For 8 crystals that contain gold I computed the density and mean nearest-neighbour distance using r2SCAN as implemented in the unnamed code. The values are collected below. Mean atomic masses follow from the formulas and are given here only for comparison.

| crystal | structure | density (g/cm³) | mean atomic mass (u) | mean nearest-neighbour distance (Å) |
|---|---|---|---|---|
| NiAuF6 | P-3 | 6.100 | 46.21 | 1.94 |
| Ca6AuSiN2 | Fm-3m | 3.711 | 49.35 | 2.60 |
| YMgAu | P-62m | 7.744 | 103.39 | 2.87 |
| In3Au2Sn | R3m | 9.879 | 142.85 | 2.84 |
| CuAu5Sn6 | P-3m1 | 10.976 | 146.72 | 2.77 |
| ZrHf3In6Au6 | I-42m | 13.063 | 156.09 | 3.01 |
| Ag2Au6Sn | Imm2 | 15.491 | 168.47 | 2.91 |
| Au8Sn | I4/mmm | 17.247 | 188.27 | 2.92 |

- There is a tendency for the mean atomic mass to be higher in crystals whose mean nearest-neighbour distance is larger, but it does not hold for every pair.
- An exception I find is YMgAu, whose mean nearest-neighbour distance (2.87 Å) is larger than that of CuAu5Sn6 (2.77 Å) while its mean atomic mass (103.39 u) is lower than that of CuAu5Sn6 (146.72 u).
- YMgAu and Ag2Au6Sn are almost equal in mean nearest-neighbour distance, at 2.87 Å and 2.91 Å. Their mean atomic masses, 103.39 u and 168.47 u, are not.
- In this set the mean nearest-neighbour distance is smallest for NiAuF6 (1.94 Å) and largest for ZrHf3In6Au6 (3.01 Å).